# Computed values of density of states near the Fermi level, outward shift of the neighbours and maximum shift of a host atom for point defects in crystals that contain germanium

In the table that follows, 19 point defects in crystals that contain germanium are listed together with their density of states near the Fermi level, outward shift of the neighbours and maximum shift of a host atom, as calculated with PBE in the unnamed code.

```
crystal       crystal structure                                                             defect  DOS within 0.4 eV of the Fermi level (states/eV per atom)  mean outward shift of neighbours (Å)  max. shift of a host atom (Å)
SiGe4SnPb2                 Amm2                                       Si vacancy, cell of 31 atoms                                                       0.38                                  -0.6                           1.05
SiGe2Pb                     R3m                                       Pb vacancy, cell of 27 atoms                                                       0.29                                  -0.6                           0.85
Ge3Pb                     P-4m2                                       Pb vacancy, cell of 31 atoms                                                       0.31                                  -0.5                           0.67
SnGeSiC                      Pm                        Si vacancy (next to 4 Ge), cell of 23 atoms                                                       0.16                                  -0.5                           1.52
Si4Ge3Sn                   P3m1                        Si vacancy (next to 4 Ge), cell of 31 atoms                                                       0.17                                  -0.2                           0.31
NiPtSiGe                 P2_1/m                                       Pt vacancy, cell of 31 atoms                                                       0.38                                  -0.1                           0.18
Ni2SiGe                  P2_1/m                         Ni vacancy (site 1 of 2), cell of 31 atoms                                                       0.33                                   0.0                           0.13
SiGe5Sn2                    R3m                  Si-on-Ge antisite (site 2 of 5), cell of 32 atoms                                                       0.09                                   0.0                           0.04
FeCu2GeS4                 I-42m                                Fe-on-Ge antisite, cell of 32 atoms                                                       0.49                                   0.0                           0.04
Si5Ge2SnC4                 P3m1                  Si-on-Ge antisite (3-fold site), cell of 48 atoms                                                       0.15                                   0.0                           0.05
WMoSi2Ge2                    Cm          Si vacancy (next to 5 Ge, 3 Mo and 2 W), cell of 35 atoms                                                       0.33                                   0.0                           0.21
W2MoSi4Ge2                 Imm2    Si vacancy (next to 4 Ge, 1 Mo, 1 Si and 4 W), cell of 26 atoms                                                       0.37                                   0.0                           0.17
NiPd2IrGe2               P2_1/m  Ni-on-Ge antisite (next to 3 Ir, 1 Ni and 5 Pd), cell of 24 atoms                                                       0.61                                   0.0                           0.26
CoNiGe2                  Pmn2_1                                Ni-on-Co antisite, cell of 32 atoms                                                       0.41                                   0.0                           0.11
Ni3Pt5Si6Ge2                 Pm                         Si vacancy (site 6 of 6), cell of 31 atoms                                                       0.28                                   0.0                           0.15
ZrTiSi2Ge2                 F222                                Zr-on-Ge antisite, cell of 36 atoms                                                       0.43                                   0.1                           0.23
Ge2TeSe2S                     –                          Te-on-S antisite, sheet, cell of 36 atoms                                                       0.41                                   0.1                           0.14
Si2GeC                   Pmc2_1                         Si vacancy (site 2 of 2), cell of 31 atoms                                                       0.13                                   0.4                           1.07
Ge11C                      P3m1                        Ge vacancy (site 6 of 11), cell of 35 atoms                                                       0.24                                   0.5                           0.85
```

Among the crystals listed, the Ni-on-Ge antisite in NiPd2IrGe2 has the highest density of states near the Fermi level, at 0.61 states/eV per atom, whereas the lowest density of states near the Fermi level, 0.09 states/eV per atom, belongs to the Si-on-Ge antisite in SiGe5Sn2. The values of the density of states near the Fermi level are scattered without apparent order when they are set against the maximum shift of a host atom. The crystals the Si vacancy in SiGe4SnPb2 and the Si vacancy in Si2GeC have nearly the same maximum shift of a host atom (1.05 Å and 1.07 Å), yet their densities of states near the Fermi level differ clearly (0.38 states/eV per atom and 0.13 states/eV per atom). Averaged over the 4 crystals that contain carbon, the density of states near the Fermi level amounts to 0.17 states/eV per atom. For the rest of the table the corresponding mean is 0.35 states/eV per atom.